Calculated densities of states near the Fermi level for crystals of space group Cmmm

Here are 16 crystals of space group Cmmm with their densities of states near the Fermi level. The values come from rSCAN calculations run in VASP. The geometries used here were relaxed with PBEsol first. Mean atomic mass is listed for reference. It follows from the formula.

| crystal | mean atomic mass (u) | DOS within 0.2 eV of the Fermi level (states/eV per atom) |
|---|---|---|
| NbW | 138.4 | 0.60 |
| TaBiSe4 | 117.6 | 0.17 |
| HfSnSe4 | 102.2 | 0.13 |
| AgMo | 101.9 | 0.70 |
| NbWSe4 | 98.8 | 0.66 |
| Hf4CN3 | 96.0 | 0.23 |
| Hf2Mo2CN | 95.8 | 0.57 |
| LaGaInCo | 95.6 | 0.84 |
| LaGaInNi | 95.5 | 0.67 |
| WSnS4 | 71.8 | 0.39 |
| HfSnS4 | 70.9 | 0.03 |
| CoCu3 | 62.4 | 0.49 |
| Ti2Mo2CN | 52.3 | 0.68 |
| TiTaO4 | 48.8 | 0.45 |
| Mo2Si2CN | 45.7 | 0.52 |
| NbVO4 | 34.6 | 0.41 |

The highest density of states near the Fermi level belongs to LaGaInCo (0.84 states/eV per atom), the lowest to HfSnS4 (0.03 states/eV per atom). Mean atomic mass and density of states near the Fermi level show no clear connection in this set of crystals. The 3 crystals that contain tin have a mean density of states near the Fermi level of 0.18 states/eV per atom, the others one of 0.54 states/eV per atom.